## Data set of bulk modulus and Young's modulus for crystals that contain hafnium

The bulk modulus and Young's modulus given here for 10 crystals that contain hafnium were obtained by calculation, using SevenNet-0+D3(BJ) as implemented in SevenNet.

```
crystal,structure,bulk modulus (GPa),Young's modulus (GPa)
CaHfTiPbO6,Pm,112.6,126.16
HfSeS,P3m1,44.7,64.27
MgHf2O5,Cmcm,144.7,156.19
Zr3HfS8,P-43m,124.9,47.21
HfTiCl8,P-1,12.9,17.90
ThCa2HfBr12,Pmm2,23.7,26.72
HfTi2SiO8,C2/m,217.0,277.39
HfGeO4,Cmmm,215.0,276.73
ZrHfSn2S8,Pm,38.2,52.83
Y4HfSi3O14,R-3m,218.7,263.31
```

Of all crystals in the table, Y4HfSi3O14 has the highest bulk modulus (218.7 GPa) and HfTiCl8 the lowest (12.9 GPa). Crystals with a higher bulk modulus mostly have a higher Young's modulus as well, though not in every case.

Compare Zr3HfS8 with HfSeS. Although Zr3HfS8 has the higher bulk modulus (124.9 GPa, against 44.7 GPa for HfSeS), its Young's modulus of 47.21 GPa is lower than the 64.27 GPa of HfSeS. The 5 crystals that contain oxygen have a mean bulk modulus of 181.6 GPa, and the others one of 48.9 GPa.